Crystals that contain nickel, net spin moments per atom from calculation

For 12 crystals that contain nickel, net spin moments per atom were computed at the RPBE level using Quantum ESPRESSO 7.5 and are summarized in the table. Input structures were relaxed with PBEsol in a separate step. The mean atomic mass is not a calculated quantity. It follows directly from the chemical formula.

```
crystal	structure	net moment per atom (μB)	mean atomic mass (u)
MnAlCoNi	P4mm	1.15	50
Fe2CoNi	P4mm	1.95	57
Fe5Co4Ni	P4/mmm	2.15	57
CoNiCu2	P4mm	0.54	61
Ni5Pd	P-3m1	0.58	67
Mn2Ni9Pt	P4/mmm	1.01	69
Fe2Ni9Pt	P4/mmm	0.95	70
Co2Ni9Pt	P4/mmm	0.79	70
CoNiCu4Ag2	P4/mmm	0.20	73
Co4NiRu5	P4/mmm	0.69	80
Nb3NiSe6	P6_322	0.14	81
Ni2PdPt	Pmmm	0.53	105
```

In most cases the mean atomic mass is lower where the net spin moment per atom is larger. Compared with CoNiCu2, Fe2Ni9Pt has a larger net spin moment per atom (0.95 μB against 0.54 μB), while its mean atomic mass is higher (70 u against 61 u).

Mean net spin moment per atom: 1.68 μB for the 3 crystals that contain iron, 0.63 μB for the rest. CoNiCu2 and Ni2PdPt have nearly equal net spin moment per atom (0.54 μB and 0.53 μB) but clearly different mean atomic mass (61 u and 105 u). The net spin moment per atom of Fe5Co4Ni, 2.15 μB, is the maximum of the set. The minimum, 0.14 μB, belongs to Nb3NiSe6.